For 10 films that contain nitrogen I computed the band gap and mean nearest-neighbour distance with AM05 in SIESTA 5.4.2, and the results are collected in the table below.

| crystal | crystal structure | film | band gap (eV) | mean nearest-neighbour distance (Å) |
|---|---|---|---|---|
| Ba2N(10-11) | R-3m | 16.8 Å | 0.000 | 2.636 |
| AlN(11-20) | wurtzite | 7.8 Å | 2.887 | 1.849 |
| ZrNF(110) | half-Heusler | 5.5 Å | 2.490 | 2.175 |
| Cd2NF(11-20) | R-3m | 6.9 Å | 0.000 | 2.267 |
| SrZnNF(100) | P4/nmm | 7.3 Å | 1.158 | 2.166 |
| TiHgN2(11-20) | P3m1 | 3.4 Å | 1.631 | 1.909 |
| Na3N(11-20) | P6/mmm | 6.6 Å | 0.000 | 2.356 |
| Hf3C2N(001) | I4/mmm | 6.9 Å | 0.000 | 2.232 |
| InN(110) | zinc blende | 16.1 Å | 0.342 | 2.153 |
| YSc2N3(110) | I4/mmm | 4.6 Å | 0.259 | 2.156 |

The mean nearest-neighbour distance spans from 1.849 Å for AlN(11-20) up to 2.636 Å for Ba2N(10-11). The band gap and the mean nearest-neighbour distance broadly run against each other here: where the first is larger, the second is usually smaller. One pair that goes against the trend is ZrNF(110) and InN(110). The band gap is 2.490 eV for ZrNF(110) and 0.342 eV for InN(110), while the mean nearest-neighbour distance is 2.175 Å and 2.153 Å, so the mean nearest-neighbour distance of ZrNF(110) is larger despite its larger band gap.